For 11 crystals that contain lithium, the table gives the density, mean nearest-neighbour distance and formation energy as calculated with rSCAN in GPAW 26.7.0. We take the mean atomic mass from the formula, not from the calculations.

| crystal | density (g/cm³) | mean nearest-neighbour distance (Å) | mean atomic mass (u) | formation energy (eV/atom) |
|---|---|---|---|---|
| Li6AsClO5 (F-43m) | 2.585 | 1.93 | 17.85 | -2.01 |
| KLi7O4 (P-43m) | 2.088 | 2.08 | 12.64 | -1.64 |
| Li2S (antifluorite) | 1.645 | 2.47 | 15.31 | -1.51 |
| LiAlS2 (I-42d) | 2.060 | 2.30 | 24.51 | -1.50 |
| LiGaS2 (I-42d) | 2.905 | 2.33 | 35.20 | -1.21 |
| Li3SbS4 (I-43m) | 2.792 | 2.51 | 33.85 | -0.86 |
| NaLiZn3Te4 (P-43m) | 4.918 | 2.70 | 81.83 | -0.65 |
| LiH (rock salt) | 0.823 | 2.00 | 3.97 | -0.47 |
| Li2CuHgSb2 (P3m1) | 6.892 | 2.73 | 86.92 | -0.32 |
| LiMg2Ge (F-43m) | 2.844 | 2.90 | 32.05 | -0.11 |
| Li2La (P6/mmm) | 3.108 | 3.16 | 50.93 | 0.10 |

Li2La shows the largest mean nearest-neighbour distance in the table, at 3.16 Å, while Li6AsClO5 has the smallest, at 1.93 Å. Most crystals that have a higher formation energy also show a larger mean nearest-neighbour distance. The tendency does not hold for LiH and Li2S. With -0.47 eV/atom against -1.51 eV/atom, LiH has the higher formation energy, yet its mean nearest-neighbour distance (2.00 Å) is smaller than that of Li2S (2.47 Å). Calculations of this kind do not show whether all of these crystals can be made, and some of them exist only on paper.